# The distance to the site's neighbours, density of states near the Fermi level, change in volume per atom and substitution energy of zinc-doped crystals

This section treats 10 zinc-doped crystals. The table gives their distance to the site's neighbours, density of states near the Fermi level, change in volume per atom and substitution energy, each computed with r2SCAN in the unnamed plane-wave code.

```
crystal   crystal structure                      defect  mean distance to neighbours (Å)  DOS within 0.4 eV of the Fermi level (states/eV per atom)  change in volume (%)  substitution energy (eV)
VAlFe2              Heusler  Zn-doped, cell of 32 atoms                           2.4964                                                        0.2                 1.182                      1.08
Pt2Si3             P6_3/mmc  Zn-doped, cell of 30 atoms                           2.5697                                                        0.3                 0.268                      2.35
SrPd2As2             P4/mmm  Zn-doped, cell of 30 atoms                           2.5866                                                        0.3                 1.084                      0.39
AuSn              NiAs type  Zn-doped, cell of 32 atoms                           2.8286                                                        0.3                −0.408                      0.29
Nb2GaC             P6_3/mmc  Zn-doped, cell of 32 atoms                           2.9868                                                        0.4                 0.059                      0.59
Mg2TaPt3             P4/mmm  Zn-doped, cell of 24 atoms                           2.7812                                                        0.4                −0.828                      0.41
Li7Mg                 P-6m2  Zn-doped, cell of 48 atoms                           2.9435                                                        0.4                −2.177                     −0.14
CoSi              CsCl type  Zn-doped, cell of 32 atoms                           2.4772                                                        0.5                 1.466                      3.48
GaFe3                 Fm-3m  Zn-doped, cell of 32 atoms                           2.4937                                                        0.7                 0.077                      0.43
Ru                      hcp  Zn-doped, cell of 36 atoms                           2.7033                                                        0.8                 0.080                      0.48
```

A larger distance to the site's neighbours tends to go with a smaller change in volume per atom in this table. One exception concerns Zn-doped SrPd2As2 and Zn-doped GaFe3: Zn-doped SrPd2As2 has the larger distance to the site's neighbours, 2.5866 Å compared with 2.4937 Å, but its change in volume per atom, 1.084 %, is larger than the 0.077 % of Zn-doped GaFe3. Among these crystals, Zn-doped CoSi has the largest change in volume per atom, 1.466 %, and Zn-doped Li7Mg the smallest, −2.177 %.

The defect energies refer to neutral defects, with atoms exchanged against the pure elements.